Crystals of space group Cm and their calculated effective hole mass, effective electron mass and minimum direct gap

In the table below are the effective hole mass, effective electron mass and minimum direct gap of 11 crystals of space group Cm. These values were not taken from elsewhere but calculated by us with r2SCAN+rVV10 in VASP. The structures used here were relaxed beforehand with r2SCAN. The mean atomic mass depends only on the formula, so it is not an outcome of the calculations.

```
crystal      hole mass (mₑ)  mean atomic mass (u)  electron mass (mₑ)  minimum direct gap (eV)
ZrHfGe2O8               2.4                  45.2               0.518                     4.47
Ga3AlN4                 0.5                  36.5               0.218                     2.86
Sc3AlInN5               0.5                  34.7               0.462                     1.81
YSc2AlN4                0.5                  32.7               0.303                     1.71
Ga3SbN4                 0.9                  48.4               0.352                     1.45
ZnHgSnTe3               0.5                 127.9               0.370                     1.25
CdCu2SiSeS3             0.5                  55.3               0.186                     1.22
Mg3Zn3Cd2O8             1.0                  38.9               0.262                     1.00
Cd3Te2S                 0.2                 104.1               0.098                     0.66
ZnCdHgTe3               0.1                 126.9               0.056                     0.65
Al4As2PN                0.4                  37.8               0.229                     0.38
```

On the whole, crystals with a larger minimum direct gap also tend to have a larger effective electron mass, although the trend is not without exceptions. This tendency does not hold everywhere. Ga3AlN4 has a larger minimum direct gap than ZnHgSnTe3 (2.86 eV against 1.25 eV), yet its effective electron mass of 0.218 mₑ is smaller than the 0.370 mₑ of ZnHgSnTe3. For the rest of the table the mean minimum direct gap is 1.99 eV, whereas for the 4 crystals that contain cadmium it is 0.88 eV. Among these crystals, ZrHfGe2O8 has the largest minimum direct gap, at 4.47 eV, while Al4As2PN has the smallest, at 0.38 eV.